Films that contain lead and their calculated minimum direct gap, electron affinity and ionisation energy

The following table holds calculated values. It gives the minimum direct gap, electron affinity and ionisation energy for 10 films that contain lead. The calculations used PBE in CP2K. The crystal structures had been relaxed beforehand with a different method, PBEsol.

| crystal | crystal structure | film | minimum direct gap (eV) | electron affinity (eV) | ionisation energy (eV) |
|---|---|---|---|---|---|
| Pb3TeSeS(11-20) | P3m1 | 10.9 Å | 0.9 | 3.9 | 4.50 |
| Cd2PbS3(100) | Imm2 | 8.4 Å | 1.9 | 3.2 | 5.00 |
| CdPb3Te4(11-20) | R-3m | 6.7 Å | 0.3 | 4.0 | 4.26 |
| Pb2TeSe(110) | Pmc2_1 | 6.3 Å | 1.0 | 3.5 | 4.49 |
| ZnPbPF(100) | P4/nmm | 7.9 Å | 1.3 | 3.5 | 4.71 |
| Pb3Te2Se(10-10) | P-3m1 | 15.5 Å | 0.5 | 3.9 | 4.36 |
| Pb5Se2S3(11-20) | R-3m | 4.2 Å | 1.7 | 3.2 | 4.81 |
| Sn4PbSe5(100) | I4/mmm | 8.5 Å | 0.8 | 3.8 | 4.47 |
| Pb5Te4Se(110) | I4/mmm | 9.6 Å | 0.6 | 3.6 | 4.19 |
| PbHCl(11-20) | P6_3/mmc | 5.9 Å | 0.6 | 3.5 | 4.11 |

Crystals with a higher ionisation energy mostly have a larger minimum direct gap as well. Compare CdPb3Te4(11-20) with PbHCl(11-20). The ionisation energy is higher for CdPb3Te4(11-20) (4.26 eV against 4.11 eV). The minimum direct gap is smaller for CdPb3Te4(11-20) (0.3 eV against 0.6 eV). This runs against the tendency. Among these crystals, the minimum direct gap is largest for Cd2PbS3(100) (1.9 eV). It is smallest for CdPb3Te4(11-20) (0.3 eV).